For 11 crystals of space group P1 I computed the band gaps with r2SCAN+rVV10 in VASP, and the results are collected in the table below. These calculations start from structures that had already been relaxed with PBE+D3(BJ). Unlike the other columns, the mean atomic mass is simply worked out from the formula.

```
crystal    mean atomic mass (u)  band gap (eV)
PtSeS                       102           0.00
YTaBr7Cl                     86           1.71
YTaBr5Cl3                    78           1.60
TaW2MoS8                     75           0.00
TaNbW2S8                     75           0.00
SbAsP2                       65           0.00
SbI3Cl7F                     64           1.48
SbI3Cl3F5                    59           1.76
Se5S4                        58           1.19
NbWMo2O8                     50           0.00
Se2S7                        42           1.63
```

YTaBr5Cl3 and Se2S7 have nearly the same band gap (1.60 eV and 1.63 eV), yet their mean atomic mass differs clearly, at 78 u and 42 u. Comparing the band gap with the mean atomic mass row by row, no consistent pattern shows up. Averaged over the 4 entries that contain chlorine, the band gap is 1.64 eV, while the remaining crystals average 0.40 eV.